Effective hole mass, effective electron mass, minimum direct gap and density of crystals of three elements

Calculations with PBEsol in VASP give the effective hole mass, effective electron mass, minimum direct gap and density shown here. The set holds 7 crystals of three elements.

```
crystal,structure,hole mass (mₑ),electron mass (mₑ),minimum direct gap (eV),density (g/cm³)
ScTlSe2,R-3m,0.210,0.7,0.92,6.76
Sr2CaO3,P-3m1,0.807,0.5,3.37,4.62
Na2HgI4,P-42m,0.994,0.4,1.94,4.25
ScAl7N8,Cm,3.972,0.3,3.93,3.30
ZnSiO3,R-3c,1.666,0.3,2.65,4.43
In3SbS3,R3c,0.703,0.3,1.07,5.41
RbPbBr3,cubic perovskite,0.134,0.2,1.43,4.39
```

Crystals with a larger minimum direct gap mostly have a lower density. The trend is not strict. Sr2CaO3 goes against this. Its minimum direct gap is larger than that of Na2HgI4, 3.37 eV against 1.94 eV. Yet its density is higher: 4.62 g/cm³ against 4.25 g/cm³. At the top of the range is ScTlSe2, with the highest density: 6.76 g/cm³. At the bottom is ScAl7N8, with 3.30 g/cm³.